### Computed mean nearest-neighbour distance and density for crystals with the half-Heusler structure

For 10 crystals with the half-Heusler structure, the table reports the mean nearest-neighbour distance and density as calculated with PET-OMat-S in UPET 0.3.1. The formula gives the mean atomic mass directly. It is not an outcome of the calculations.

| crystal | mean atomic mass (u) | mean nearest-neighbour distance (Å) | density (g/cm³) |
|---|---|---|---|
| LuPtBi | 193.0 | 2.886 | 12.99 |
| TaCoSb | 120.5 | 2.585 | 11.28 |
| LuNiBi | 147.5 | 2.771 | 11.22 |
| LuPdBi | 163.5 | 2.883 | 11.04 |
| ErNiBi | 145.0 | 2.791 | 10.79 |
| GaInPt | 126.5 | 2.717 | 10.21 |
| HfAlCu | 89.7 | 2.592 | 8.33 |
| NbNiSi | 59.9 | 2.457 | 6.53 |
| MgCdGe | 69.8 | 2.809 | 5.09 |
| LiMgP | 20.7 | 2.600 | 1.91 |

LuPtBi shows the highest density in the table, at 12.99 g/cm³, while LiMgP shows the lowest density, at 1.91 g/cm³. The table shows a tendency for the density to be higher when the mean atomic mass is higher. One exception involves LuPdBi and TaCoSb. The mean atomic mass of LuPdBi (163.5 u) exceeds that of TaCoSb (120.5 u), while its density (11.04 g/cm³) is lower than that of TaCoSb (11.28 g/cm³). Averaged over the 4 crystals that contain bismuth, the density is 11.51 g/cm³. The remaining crystals average 7.22 g/cm³.